For 6 point defects in crystals that contain silicon, we calculated the maximum gap near the Fermi level, change in volume per atom, maximum atomic spin moment and substitution energy with PBE in the unnamed plane-wave code, and the results are listed in the table.

| crystal | crystal structure | defect | max. gap near the Fermi level (eV) | change in volume (%) | max. spin moment of an atom (μB) | substitution energy (eV) |
|---|---|---|---|---|---|---|
| ScInSiGeO7 | P1 | P-doped, cell of 33 atoms | 0.87 | 4.880 | 0.329 | 5.1 |
| Zn2SiSnO6 | R3 | Ag-doped, cell of 40 atoms | 1.31 | 2.655 | 0.364 | 3.6 |
| ZrHfSi2O8 | I-4 | P-doped, cell of 24 atoms | 1.32 | 6.109 | 0.268 | 7.9 |
| HfSi5N8 | Pm | Bi-doped, cell of 42 atoms | 1.46 | 3.495 | 0.177 | 7.1 |
| Si5GeN8 | I-4 | B-doped, cell of 56 atoms | 3.55 | -1.191 | 0.059 | 2.9 |
| Mg2SiGeO6 | R3 | Al-doped, cell of 40 atoms | 4.33 | 1.191 | 0.061 | 1.8 |

On the whole, change in volume per atom and substitution energy move in the same direction here. Crystals with a larger change in volume per atom mostly show a higher substitution energy. A counterexample is P-doped ScInSiGeO7, which has a larger change in volume per atom than Bi-doped HfSi5N8 (4.880 % against 3.495 %) and still a substitution energy that is lower (5.1 eV against 7.1 eV). The mean change in volume per atom is 1.627 % for the 3 crystals that contain germanium and 4.086 % for all the others. Each defect is taken as neutral, and any atom added or removed is exchanged with the pure element.